Listed: change in volume per atom and distance to the site's neighbours of 10 point defects in crystals that contain oxygen. All values were calculated with SevenNet-0+D3(BJ) in SevenNet 0.13.0.

| crystal | crystal structure | defect | change in volume (%) | mean distance to neighbours (Å) |
|---|---|---|---|---|
| Y2O3 | C2/m | Nb-doped, cell of 30 atoms | -1.2 | 2.359 |
| CdSb2O6 | P-31m | Mo-doped, cell of 27 atoms | -0.1 | 1.991 |
| ZnO | zinc blende | 6.25% N | 0.3 | 1.959 |
| BaTiO3 | Amm2 | 8.33% Cd | 1.7 | 2.234 |
| ScIn3O6 | R3 | 16.7% Cd | 1.8 | 2.320 |
| Zr3HfO8 | P-4m2 | 8.33% La | 1.9 | 2.377 |
| SiO2 | P3_221 | Fe-doped, cell of 27 atoms | 3.4 | 1.852 |
| AlAgO2 | R-3m | Sn-doped, cell of 28 atoms | 4.7 | 2.067 |
| MgZnO2 | P-4m2 | La-doped, +2% biaxial strain in the (001) plane, cell of 32 atoms | 4.7 | 2.285 |
| TiO2 | P4_2/mnm | Lu-doped, cell of 24 atoms | 5.0 | 2.159 |

The largest distance to the site's neighbours in the table is found for Zr3HfO8 with 8.33% La (2.377 Å), the smallest for Fe-doped SiO2 (1.852 Å). In this set, the distance to the site's neighbours and the change in volume per atom appear unrelated. The distance to the site's neighbours of Nb-doped Y2O3 (2.359 Å) is close to that of Zr3HfO8 with 8.33% La (2.377 Å). Their changes in volume per atom, -1.2 % and 1.9 %, differ clearly.